# Mean nearest-neighbour distance, formation energy and maximum zone-centre phonon frequency without LO shift of crystals that contain sulfur

The mean nearest-neighbour distance, formation energy and maximum zone-centre phonon frequency without LO shift given here for 14 crystals that contain sulfur are calculated values (PET-OMat-S, UPET).

| crystal | structure | mean nearest-neighbour distance (Å) | formation energy (eV/atom) | max. phonon at Γ, no LO shift (cm⁻¹) |
|---|---|---|---|---|
| MgAl2S4 | spinel | 2.43 | -1.186 | 413.2 |
| Mg8Te3Se4S | P3m1 | 2.62 | -1.107 | 361.5 |
| MgCdSeS | Pmm2 | 2.54 | -0.978 | 314.9 |
| MgPb2SeS2 | Imm2 | 2.78 | -0.762 | 233.8 |
| Zn2SeS | P6_3mc | 2.39 | -0.752 | 316.4 |
| Nb2AlCoS2 | Pm | 2.35 | -0.606 | 403.8 |
| Mn4Hg2SeS5 | P3m1 | 2.48 | -0.389 | 298.4 |
| FeTeS | Pmn2_1 | 2.37 | -0.274 | 327.9 |
| Hg2Pb2SeS3 | P3m1 | 2.71 | -0.263 | 245.4 |
| Ge2SnS3 | Immm | 2.72 | -0.263 | 200.7 |
| ZnCoSn2S4 | P4/mmm | 2.37 | -0.163 | 448.8 |
| Hg4Te2SeS | P3m1 | 2.73 | -0.132 | 221.2 |
| Ga2CS | P3m1 | 2.09 | -0.046 | 590.5 |
| Ni2TeCS2 | P2_1 | 2.02 | 0.189 | 769.1 |

A larger mean nearest-neighbour distance is mostly accompanied by a lower maximum zone-centre phonon frequency without LO shift in this table. Compared with FeTeS, MgAl2S4 has a larger mean nearest-neighbour distance (2.43 Å against 2.37 Å) and nevertheless a higher maximum zone-centre phonon frequency without LO shift (413.2 cm⁻¹ against 327.9 cm⁻¹). The mean maximum zone-centre phonon frequency without LO shift is 284.5 cm⁻¹ over the 7 entries that contain selenium and 450.6 cm⁻¹ over all other entries. With 769.1 cm⁻¹, the maximum zone-centre phonon frequency without LO shift of Ni2TeCS2 is the highest in the set. With 200.7 cm⁻¹, that of Ge2SnS3 is the lowest.